**Crystals that contain sodium: Young's modulus and Debye temperature**

Below are 17 crystals that contain sodium. For each one, the table shows the Young's modulus and Debye temperature that come out of our MACE-MPA-0 calculations in MACE.

```
crystal               structure  Young's modulus (GPa)  elastic Debye temperature (K)
NaLiLa2Hf4O12                P1                    209                         461.79
NaLaSn2O6                P4/mmm                    194                         490.12
NaTa2O5                    Cmmm                    170                         413.86
Na2BeSiO4                    Pc                    134                         654.74
NaLaPb2O6                P4/mmm                    132                         351.28
NaLiAl2O4                    Pc                    115                         615.17
NaRu2BiO6                    R3                    113                         349.86
Na2NbSbO6                   R-3                     89                         392.00
Na8TeSeO10                   P1                     85                         437.73
KNaLi6Pb2O8                  P1                     75                         352.47
NaMnF3         cubic perovskite                     68                         397.40
BaNa2S2                   P-3m1                     56                         300.68
Na2ClF                   P4/mmm                     42                         345.49
Na3AgGe2S6                   P1                     29                         222.44
Na10In2Se3S5                 P1                     26                         215.20
Cs2Na2SiO4                  P-1                     25                         194.27
Na3LiBr4                  P-43m                      6                          98.40
```

When the Debye temperature goes up, the Young's modulus mostly goes up with it. One exception shows up with Na8TeSeO10 and NaLaPb2O6: Na8TeSeO10 has the higher Debye temperature (437.73 K against 351.28 K), and still its Young's modulus is lower, 85 GPa against 132 GPa.